# Crystals of space group C2/m: minimum direct gaps

Below you'll find minimum direct gaps for 7 crystals of space group C2/m. These are calculated values. I used VASP with PBE+U. The structures were relaxed with PBE before these calculations. The mean atomic mass isn't a calculated result. It follows from the formula.

```
crystal,minimum direct gap (eV),mean atomic mass (u)
Cd2As2O7,1.9,44.2
ZnSiO3,3.0,28.3
Zn2As2O7,2.2,35.7
ZnWO3,0.4,59.4
ZnGeO3,1.5,37.2
Mg2As2O7,3.0,28.2
ZnSnO3,0.9,46.4
```

If you sort by minimum direct gap, the mean atomic mass mostly drops as you go. A larger minimum direct gap tends to mean a lower mean atomic mass. Compare Cd2As2O7 with ZnGeO3. Cd2As2O7 has a larger minimum direct gap (1.9 eV against 1.5 eV). Its mean atomic mass, though, is higher: 44.2 u against 37.2 u. I split the table. The 3 crystals that contain arsenic average 2.4 eV in minimum direct gap. The remaining ones average 1.4 eV.